**Computed mean nearest-neighbour distance, surface energy and density of states near the Fermi level of selected films with (010) faces**

Using Quantum ESPRESSO 7.5 with PBEsol, the mean nearest-neighbour distance, surface energy and density of states near the Fermi level of 11 films with (010) faces were calculated, and they are listed in the following table.

| crystal | crystal structure | film | mean nearest-neighbour distance (Å) | surface energy (J/m²) | DOS within 0.2 eV of the Fermi level (states/eV per atom) |
|---|---|---|---|---|---|
| Zr2HfN3(010) | Immm | 9.1 Å | 2.19 | 1.709 | 0.416 |
| Pt3Ge(010) | C2/m | 7.8 Å | 2.46 | 2.060 | 0.678 |
| Mn2AsP(010) | Pmc2_1 | 5.9 Å | 2.25 | 2.240 | 0.826 |
| HfWO4(010) | Pmmm | 17.1 Å | 1.99 | 1.183 | 0.635 |
| HfTiGe2(010) | Amm2 | 5.7 Å | 2.66 | 1.800 | 0.855 |
| TaNb2N3(010) | Cm | 5.9 Å | 2.10 | 3.243 | 0.612 |
| ZrTiC2(010) | Pmmn | 9.0 Å | 2.18 | 1.744 | 0.161 |
| LaAu(010) | Cmcm | 17.0 Å | 3.09 | 0.819 | 0.928 |
| Zr3CN2(010) | Immm | 4.6 Å | 2.21 | 1.775 | 0.452 |
| ZrHfNbN3(010) | Imm2 | 4.5 Å | 2.19 | 1.608 | 0.457 |
| Hf2W2N5(010) | C2/m | 4.3 Å | 2.05 | 1.440 | 0.368 |

As a tendency, the mean nearest-neighbour distance increases with the density of states near the Fermi level, so crystals with a higher density of states near the Fermi level mostly show a larger mean nearest-neighbour distance. Compared with Zr2HfN3(010), HfWO4(010) has a higher density of states near the Fermi level (0.635 states/eV per atom against 0.416 states/eV per atom) but a smaller mean nearest-neighbour distance (1.99 Å against 2.19 Å), which runs against the trend. The tendency also fails for TaNb2N3(010) and Zr3CN2(010). Although TaNb2N3(010) has the higher density of states near the Fermi level, 0.612 states/eV per atom against 0.452 states/eV per atom for Zr3CN2(010), its mean nearest-neighbour distance of 2.10 Å is smaller than that of Zr3CN2(010), which is 2.21 Å. For the 4 crystals that contain zirconium, the mean density of states near the Fermi level comes to 0.371 states/eV per atom. The remaining crystals have a mean of 0.700 states/eV per atom.